This exercise uses calculated data for 17 crystals of space group R-3m. The table gives minimum direct gaps, obtained with WC in FLEUR. All crystal structures had been optimized with PBE before the calculations. One column is not a calculated result. The mean atomic mass follows from the formula of each crystal.

| crystal | minimum direct gap (eV) | mean atomic mass (u) |
|---|---|---|
| LaCuO2 | 2.46 | 58.61 |
| ZnSnN2 | 0.58 | 53.03 |
| CsRbH2 | 2.43 | 55.10 |
| Y2ScAlN4 | 1.25 | 38.22 |
| NaScF4 | 6.14 | 23.99 |
| YAlN2 | 2.06 | 35.98 |
| KYF4 | 7.20 | 34.00 |
| Zr3Hf2O10 | 3.59 | 52.71 |
| CaMgS2 | 3.40 | 32.13 |
| SiC | 1.75 | 20.05 |
| CsRbCl2 | 4.83 | 72.32 |
| Y2ScGaN4 | 1.39 | 43.56 |
| NaBiF4 | 4.40 | 51.33 |
| Mg8ZnCdO10 | 2.21 | 26.61 |
| Y2ScInN4 | 1.46 | 49.20 |
| LiCoO2 | 1.00 | 24.47 |
| Hf2Ti3O10 | 1.56 | 44.04 |

Look at the column for the minimum direct gap. Its largest entry, 7.20 eV, is that of KYF4. Its smallest entry, 0.58 eV, is that of ZnSnN2. Sorting by the mean atomic mass does not put the minimum direct gap in any clear order. The two quantities appear unrelated here.